**Computed Fermi velocity and phonon-limited resistivity at 300 K of selected crystals that contain palladium**

Each row of the table is one of 6 crystals that contain palladium. The columns give the Fermi velocity and phonon-limited resistivity at 300 K. All entries were obtained with PBEsol in the unnamed code.

| crystal | structure | mean Fermi velocity (×10⁵ m/s) | resistivity from phonons at 300 K (μΩ cm) |
|---|---|---|---|
| PdPt | R-3m | 3.5 | 8.4 |
| TiPd2 | Immm | 3.9 | 14.5 |
| TaPd | P4/nmm | 4.5 | 15.7 |
| AuPd | R-3m | 4.8 | 3.7 |
| CuPd | R-3m | 6.2 | 2.7 |
| AgPd | R-3m | 6.7 | 2.8 |

The phonon-limited resistivity at 300 K ranges from 2.7 μΩ cm for CuPd to 15.7 μΩ cm for TaPd. The table shows a tendency. A higher phonon-limited resistivity at 300 K usually comes with a lower Fermi velocity.

TaPd and PdPt go against this tendency. TaPd has the higher phonon-limited resistivity at 300 K, 15.7 μΩ cm against 8.4 μΩ cm. Yet its Fermi velocity is higher, 4.5 ×10⁵ m/s against 3.5 ×10⁵ m/s. The phonon-limited resistivity at 300 K increases at every step of the series CuPd 2.7 μΩ cm, AgPd 2.8 μΩ cm, AuPd 3.7 μΩ cm. Only one element is replaced, each time by the next one down its group.